For 14 crystals that contain platinum, the degree of spin polarisation near the Fermi level and maximum atomic spin moment were calculated with SCAN, using VASP. The values are collected below. These values rest on structures relaxed earlier with PBEsol. The mean atomic mass is not a calculated result. It follows directly from the formula.

```
crystal              mean atomic mass (u)  degree of spin polarisation (%)  max. spin moment of an atom (μB)
CrPtTe4 (P-3m1)                    126.25                             6.28                              3.24
Fe6CoPt (Amm2)                      73.64                            15.42                              2.92
Fe2CuPtB4 (Pm)                      51.69                            22.98                              1.88
Mg2Co3Pt3C2 (P-4m2)                 83.47                            27.23                              1.73
Fe2PtRhB4 (Pm)                      56.62                            30.34                              1.42
CoCu2Pt (P4mm)                      95.28                            36.61                              1.98
MnFe2Ni2Pt3 (Pmm2)                 108.66                            37.64                              3.85
Al2Co2CuPt (P-4m2)                  71.74                            41.15                              1.98
FeNiPt2 (P2/m)                     126.17                            46.73                              3.24
Fe3Ni2Pt (Cmmm)                     80.00                            46.81                              3.00
FePt (WC type)                     125.46                            59.03                              3.06
CoPt (R-3m)                        127.01                            60.59                              2.01
Fe2Co3Pt (Cmmm)                     80.59                            63.79                              2.94
NiPtO2 (R-3m)                       71.44                            69.70                              1.17
```

The highest degree of spin polarisation near the Fermi level in the set belongs to NiPtO2 at 69.70 %, the lowest to CrPtTe4 at 6.28 %. There is no clear connection here between the degree of spin polarisation near the Fermi level and the mean atomic mass. The degree of spin polarisation near the Fermi level is almost equal for FeNiPt2 (46.73 %) and Fe3Ni2Pt (46.81 %), but the mean atomic mass is 126.17 u for the first and 80.00 u for the second.